Table of electron affinity, ionisation energy and band gap for films with (001) faces

The table below holds the electron affinity, ionisation energy and band gap for 19 films with (001) faces. All values are computed with LDA in CP2K. The structures used here had already been relaxed with PBEsol.

\begin{tabular}{lrrrrr}
\hline
crystal & crystal structure & film & electron affinity (eV) & ionisation energy (eV) & band gap (eV) \\
\hline
K2MnF4(001) & I4/mmm & 13.1 Å & 1.35 & 2.37 & 1.025 \\
RbCl(001) & rock salt & 9.8 Å & 1.64 & 6.21 & 4.574 \\
Sc2SnO5(001) & Cmcm & 5.2 Å & 2.23 & 5.08 & 2.849 \\
Mg2ZnO3(001) & I4/mmm & 6.3 Å & 2.69 & 4.70 & 2.008 \\
Sc2AlN3(001) & I4/mmm & 6.5 Å & 2.76 & 3.37 & 0.617 \\
PbSO3(001) & Pnma & 10.2 Å & 3.00 & 6.23 & 3.227 \\
Ge(001) & P4\_32\_12 & 10.5 Å, H-capped & 3.53 & 4.73 & 1.193 \\
SiGe(001) & C2/m & 20.1 Å, H-capped & 3.54 & 4.30 & 0.758 \\
Sc2InN3(001) & Immm & 19.2 Å & 3.68 & 4.09 & 0.412 \\
YCrO3(001) & Pnma & 7.8 Å & 3.97 & 4.22 & 0.250 \\
SiGeN2O(001) & P2\_1 & 19.2 Å & 4.01 & 6.84 & 2.834 \\
ZrO2(001) & P2\_1/c & 10.4 Å & 4.02 & 7.42 & 3.398 \\
SnTe2(001) & Pa-3 & 7.5 Å & 4.04 & 4.59 & 0.547 \\
SnTe(001) & rock salt & 15.7 Å & 4.16 & 4.43 & 0.263 \\
Na3AsS4(001) & I-43m & 7.0 Å & 4.19 & 6.19 & 2.005 \\
PbGeO3(001) & C2/m & 13.4 Å & 4.48 & 5.72 & 1.243 \\
Ga2AsP(001) & C2/m & 6.7 Å & 4.52 & 5.07 & 0.550 \\
SiGeO4(001) & P2\_1 & 7.0 Å & 5.50 & 8.19 & 2.689 \\
BiVO4(001) & I4\_1/a & 8.7 Å & 5.61 & 7.48 & 1.868 \\
\hline
\end{tabular}

I see a tendency for crystals with a larger band gap to have a higher ionisation energy too, with some exceptions. This does not hold for K2MnF4(001) and SnTe(001): K2MnF4(001) has the larger band gap of the two, 1.025 eV against 0.263 eV, and still the lower ionisation energy, 2.37 eV against 4.43 eV. I see the same kind of exception for RbCl(001) and SiGeO4(001). With 4.574 eV, RbCl(001) has a larger band gap than SiGeO4(001) with 2.689 eV, but its ionisation energy of 6.21 eV is lower than the 8.19 eV of SiGeO4(001). Of the crystals in the table, 9 contain oxygen. Their mean ionisation energy is 6.21 eV, while the others average 4.54 eV.